For this report, 8 crystals of space group R-3m were studied. Their density and volume per atom, as calculated with PBE in the unnamed plane-wave code, are shown in the table. It should be said that the mean atomic mass is taken from the formula and not from the calculations.

```
crystal,density (g/cm³),mean atomic mass (u),volume per atom (Å³)
PtW2,18.98,188,16.4
Re,20.39,186,15.2
W3Mo2,15.44,149,16.0
Co7W6,15.11,117,12.8
NaSb2,4.63,89,31.9
Cd3O,7.47,88,19.6
WF3,5.58,60,17.9
Ga3P,5.44,60,18.3
```

Looking at the density, the two ends of the range are Re with 20.39 g/cm³ and NaSb2 with 4.63 g/cm³. On the whole, the mean atomic mass tends to be higher where the density is higher. WF3 departs from this tendency: its density is higher than that of NaSb2 (5.58 g/cm³ against 4.63 g/cm³), yet its mean atomic mass is lower (60 u against 89 u). Although the atoms of NaSb2 are heavier, it is the less dense of the two because they take up more room, with a volume per atom of 31.9 Å³ compared with 17.9 Å³ for WF3. Density is the mean atomic mass divided by the volume per atom, so the larger volume explains the result.